### A computational survey of mean nearest-neighbour distance, formation energy and lattice parameter c in crystals of space group I4_1/a

This table collects SevenNet-0 results for the mean nearest-neighbour distance, formation energy and lattice parameter c of 14 crystals of space group I4_1/a. I performed the calculations with SevenNet 0.13.0.

```
crystal,mean nearest-neighbour distance (Å),formation energy (eV/atom),c (Å)
RbReO4,1.96,-1.935,13.4023
KIO4,1.98,-0.787,12.9538
NaIO4,1.94,-0.707,12.1455
BiAsO4,1.85,-1.340,11.8212
TaBiO4,1.99,-2.239,11.4543
ZrSnO4,2.04,-2.458,10.7606
ZrGeO4,1.86,-2.536,10.7173
HfSnO4,2.03,-2.557,10.6661
ZrSiO4,1.75,-3.048,10.6296
TiGeO4,1.83,-2.260,10.5978
ZrHfO4,2.06,-3.436,10.5571
HfTiO4,1.91,-3.314,10.4567
HfNbO4,2.02,-2.906,10.4493
TiNbO4,1.92,-2.691,10.3220
```

As a rule, though not without exceptions, the crystals with a larger lattice parameter c are also those whose formation energy is higher. An exception is found for ZrHfO4 and TiNbO4: the lattice parameter c of ZrHfO4 is larger (10.5571 Å against 10.3220 Å), yet its formation energy is lower (−3.436 eV/atom against −2.691 eV/atom). For TiGeO4 and ZrHfO4, the formation energies (−2.260 eV/atom and −3.436 eV/atom) differ clearly, although the lattice parameters c (10.5978 Å and 10.5571 Å) are nearly the same.